## Table: minimum direct gaps of crystals that contain scandium

Calculated minimum direct gaps for 9 crystals that contain scandium are tabulated here. Method: HSE06, program: the unnamed code. Geometries come from an earlier relaxation with r2SCAN. The mean atomic mass is not a calculated result. It follows from the formula.

| crystal | structure | minimum direct gap (eV) | mean atomic mass (u) |
|---|---|---|---|
| K2ScBO4 | F-43m | 4.43 | 24.74 |
| ScInN2 | R-3m | 3.69 | 46.95 |
| ScAuO2 | P6_3/mmc | 3.03 | 68.48 |
| Sc2InN3 | Immm | 2.89 | 41.13 |
| LiScO2 | P6_3/mmc | 5.32 | 20.97 |
| ScAlO3 | cubic perovskite | 3.83 | 23.99 |
| ScAlO3 | P4/mbm | 3.95 | 23.99 |
| ScInO3 | R-3c | 3.53 | 41.55 |
| LaScAl2O6 | R32 | 5.59 | 33.38 |

As a rule, though not without exceptions, a crystal with a higher mean atomic mass has a smaller minimum direct gap. Not every pair follows this. For LaScAl2O6 the mean atomic mass is 33.38 u, for ScAlO3 (cubic perovskite) it is 23.99 u, yet the minimum direct gap of LaScAl2O6, at 5.59 eV, is larger than the 3.83 eV of ScAlO3 (cubic perovskite). A further exception: ScInN2 has the higher mean atomic mass (46.95 u against 41.13 u), yet its minimum direct gap is larger than that of Sc2InN3 (3.69 eV against 2.89 eV). The minimum direct gap spans 2.89 eV (Sc2InN3) to 5.59 eV (LaScAl2O6).